### Electron affinity, minimum direct gap and ionisation energy across a set of sheets that contain sulfur

Using VASP with SCAN, the electron affinity, minimum direct gap and ionisation energy were calculated for 11 sheets that contain sulfur. The table below shows what came out. Before these calculations, the crystal structures had been relaxed with PBE+D3(BJ).

| crystal | form | electron affinity (eV) | minimum direct gap (eV) | ionisation energy (eV) |
|---|---|---|---|---|
| SnS2 | single layer | 5.21 | 2.13 | 7.077 |
| ZrHf2S6 | 2 layers | 5.29 | 1.51 | 6.669 |
| ZrS2 | 4 layers | 5.43 | 1.91 | 6.619 |
| HfS2 | 4 layers | 5.26 | 2.17 | 6.604 |
| MoS2 | single layer | 4.28 | 1.87 | 6.151 |
| Sb2S3 | 2 layers | 4.84 | 1.25 | 6.060 |
| WS3 | 2 layers | 4.84 | 1.22 | 6.054 |
| WMoS4 | single layer | 4.13 | 1.89 | 6.022 |
| PtS2 | 4 layers | 4.86 | 1.24 | 5.487 |
| Bi2Sb2Te3S3 | 2 layers | 4.79 | 0.53 | 5.321 |
| Sb6Te8S | 2 layers | 4.40 | 0.50 | 4.849 |

The crystal with the highest ionisation energy is SnS2 (7.077 eV), and the one with the lowest ionisation energy is Sb6Te8S (4.849 eV). There is a tendency in the table: where the minimum direct gap is larger, the ionisation energy is usually higher as well. It is a tendency, not a strict law, so some crystals may not follow it. HfS2 does not follow this pattern. Its minimum direct gap of 2.17 eV is larger than the 1.51 eV of ZrHf2S6, yet its ionisation energy, 6.604 eV, is lower than that of ZrHf2S6 (6.669 eV). Let us look at one more case that does not follow the pattern. For WMoS4 the minimum direct gap is 1.89 eV and for Sb2S3 it is 1.25 eV, so WMoS4 has the larger minimum direct gap. Even so, its ionisation energy of 6.022 eV is lower than the value of 6.060 eV for Sb2S3. Taking the mean ionisation energy over the 3 crystals that contain antimony gives 5.410 eV. For the remaining crystals, the mean is 6.335 eV.